**Calculated band gap, ionisation energy and electron affinity of films with (110) faces**

We calculated the band gap, ionisation energy and electron affinity for 8 films with (110) faces using PBE+D4 in CP2K 2026.2, and the results are gathered in the table. The crystal structures were relaxed beforehand with PBEsol, a different method from the one used for the values here.

| crystal | crystal structure | film | band gap (eV) | ionisation energy (eV) | electron affinity (eV) |
|---|---|---|---|---|---|
| NaCl(110) | rock salt | 9.9 Å | 4.257 | 6.22 | 2.0 |
| GaP(110) | zinc blende | 3.8 Å | 1.825 | 5.59 | 3.8 |
| ZnCdTe2(110) | I-42d | 8.9 Å | 1.716 | 4.89 | 3.2 |
| AlSb(110) | zinc blende | 4.4 Å | 1.430 | 5.26 | 3.8 |
| InP(110) | zinc blende | 10.4 Å | 1.097 | 5.30 | 4.2 |
| GaB2As3(110) | Cmc2_1 | 5.4 Å | 0.734 | 5.08 | 4.3 |
| InAs(110) | zinc blende | 10.8 Å | 0.672 | 4.83 | 4.2 |
| AlCuTe2(110) | I-42d | 6.4 Å | 0.161 | 5.06 | 4.9 |

The largest electron affinity in the table belongs to AlCuTe2(110), at 4.9 eV. At the other end, NaCl(110) has the smallest electron affinity, at 2.0 eV. Looking down the table, you will see that a smaller electron affinity mostly comes with a larger band gap, although not in every case. The trend does not hold for GaP(110) compared with ZnCdTe2(110). Although GaP(110) has the larger band gap, 1.825 eV against 1.716 eV, its electron affinity of 3.8 eV is larger than the 3.2 eV of ZnCdTe2(110).